Crystals of space group C2/m: density, mean nearest-neighbour distance and formation energy

For 10 crystals of space group C2/m, the table gives density, mean nearest-neighbour distance and formation energy. Everything in it was computed with PBE+D3 in SIESTA.

| crystal | density (g/cm³) | mean nearest-neighbour distance (Å) | formation energy (eV/atom) |
|---|---|---|---|
| La2AlGaO6 | 6.8 | 2.0244 | -3.1097 |
| LuInO3 | 8.0 | 2.1457 | -2.6399 |
| Al2In2SiO8 | 5.0 | 1.8820 | -2.3373 |
| Li3AlGa2O6 | 4.8 | 1.8965 | -2.1824 |
| CaCdCl4 | 3.1 | 2.6917 | -1.9562 |
| ZnSnO3 | 6.1 | 1.9863 | -1.5621 |
| In2Ag3BiO6 | 7.2 | 2.1474 | -1.0507 |
| Bi2Sb2Te3Se3 | 6.8 | 2.9444 | -0.2743 |
| BiSbTe2Se | 6.8 | 3.0335 | -0.2663 |
| BiSbTe3 | 6.9 | 3.0808 | -0.1967 |

Going up in mean nearest-neighbour distance, the formation energy mostly goes up as well: a larger mean nearest-neighbour distance tends to come with a higher formation energy. La2AlGaO6 and Al2In2SiO8 go against it. The mean nearest-neighbour distance of La2AlGaO6 is larger than that of Al2In2SiO8 (2.0244 Å and 1.8820 Å), but the formation energy of La2AlGaO6 is lower: -3.1097 eV/atom compared with -2.3373 eV/atom. The 3 crystals that contain tellurium have a mean formation energy of -0.2458 eV/atom. The rest come to -2.1198 eV/atom.